**Computed values of Young's modulus, Fermi velocity and volume per atom in crystals of three elements**

The table lists Young's modulus, Fermi velocity and volume per atom for 12 crystals of three elements. All values were calculated with PBEsol in VASP.

| crystal | Young's modulus (GPa) | mean Fermi velocity (×10⁵ m/s) | volume per atom (Å³) |
|---|---|---|---|
| Sc2GeS (R-3m) | 109.43 | 4.3 | 18.7 |
| Ti2InW (P4/mmm) | 185.00 | 3.4 | 17.0 |
| AlCuGe (half-Heusler) | 32.83 | 7.5 | 16.5 |
| Li2InAg (Heusler) | 53.94 | 11.0 | 16.3 |
| InPt2Ir (P4/mmm) | 254.54 | 4.7 | 15.7 |
| VNiAs (half-Heusler) | 115.48 | 1.5 | 14.2 |
| TaFe2W (Heusler) | 167.73 | 3.1 | 13.5 |
| CoSiGe (half-Heusler) | 141.00 | 6.6 | 13.5 |
| NbWC (P3m1) | 403.33 | 6.3 | 13.0 |
| WMoC (R3m) | 370.20 | 5.9 | 12.2 |
| AlWC2 (P-6m2) | 265.71 | 7.9 | 11.5 |
| LiNiO2 (P4/mmm) | 256.23 | 3.5 | 7.7 |

Crystals with a higher Young's modulus mostly have a smaller volume per atom. The tendency does not hold for every pair. For Ti2InW, the Young's modulus is higher than for VNiAs (185.00 GPa and 115.48 GPa), but the volume per atom is larger (17.0 Å³ and 14.2 Å³). The mean Young's modulus is 346.41 GPa for the 3 crystals that contain carbon and 146.24 GPa for all others. The Young's modulus is almost equal for InPt2Ir (254.54 GPa) and LiNiO2 (256.23 GPa). The volume per atom, however, is 15.7 Å³ for the first and 7.7 Å³ for the second.